Calculated density and band gap for 10 crystals that contain selenium are given in the table. The calculations used PBEsol+D3(BJ) as implemented in the unnamed plane-wave code.

| crystal | density (g/cm³) | band gap (eV) |
|---|---|---|
| MgSe (zinc blende) | 3.4 | 2.66 |
| As2Se (I4_1/amd) | 6.3 | 0.00 |
| Ga3Se (P4mm) | 6.3 | 0.00 |
| SnSe (rock salt) | 6.5 | 0.28 |
| InSe (C2/m) | 6.7 | 0.12 |
| In3Se (P4mm) | 7.3 | 0.00 |
| In3Se (Cu3Au type) | 7.3 | 0.00 |
| PbSe (rock salt) | 8.7 | 0.03 |
| WSe2 (P6_3/mmc) | 10.1 | 0.71 |
| PtSe2 (CdI2 type) | 10.5 | 0.00 |

Within this table, knowing the band gap of a crystal tells one little about its density.

Band gaps calculated with PBEsol+D3(BJ) are usually smaller than measured ones.